Calculations with r2SCAN in the unnamed plane-wave code gave the density, mean nearest-neighbour distance and formation energy of 17 crystals of space group Amm2. The table below shows the results.

| crystal | density (g/cm³) | mean nearest-neighbour distance (Å) | formation energy (eV/atom) |
|---|---|---|---|
| ZnCd5O6 | 6.834 | 2.157 | −1.236 |
| BaCaSn2O6 | 6.238 | 2.149 | −2.401 |
| Th3AlGa2Rh3 | 10.609 | 2.783 | −0.961 |
| ThLa2Cd3Ir3 | 11.491 | 2.891 | −0.626 |
| Nb6PbSe16 | 5.531 | 2.507 | −0.572 |
| Mg6AuSb | 4.415 | 2.859 | −0.200 |
| Ti3Ag5 | 8.271 | 2.837 | 0.098 |
| Zr3Ta5N8 | 12.094 | 2.217 | −1.449 |
| TaNb2N3 | 10.443 | 2.220 | −1.337 |
| Mg5Al3 | 2.133 | 2.979 | 0.023 |
| VSi | 5.078 | 2.510 | −0.342 |
| GaCuAg5Sn | 9.563 | 2.839 | 0.063 |
| Cd4SeS3 | 4.947 | 2.558 | −0.804 |
| Ba2NbPbO6 | 6.838 | 2.137 | −2.595 |
| MgTaVO6 | 4.167 | 1.791 | −2.735 |
| HfTi2NbPb4O12 | 8.638 | 2.032 | −2.503 |
| Zr5HfAl2N2 | 6.855 | 2.390 | −1.095 |

The formation energy and the mean nearest-neighbour distance tend to rise together. A higher formation energy usually goes with a larger mean nearest-neighbour distance. Nb6PbSe16 goes against this tendency when set beside Th3AlGa2Rh3. Its formation energy is higher (−0.572 eV/atom against −0.961 eV/atom). Its mean nearest-neighbour distance is smaller (2.507 Å against 2.783 Å). The comparison of Ti3Ag5 with ThLa2Cd3Ir3 also runs against the tendency. The formation energy of Ti3Ag5 is 0.098 eV/atom, and that of ThLa2Cd3Ir3 is −0.626 eV/atom. The mean nearest-neighbour distance of Ti3Ag5, however, is smaller, at 2.837 Å compared with 2.891 Å. The mean formation energy is −2.294 eV/atom for the 5 crystals that contain oxygen. It is −0.600 eV/atom for the rest.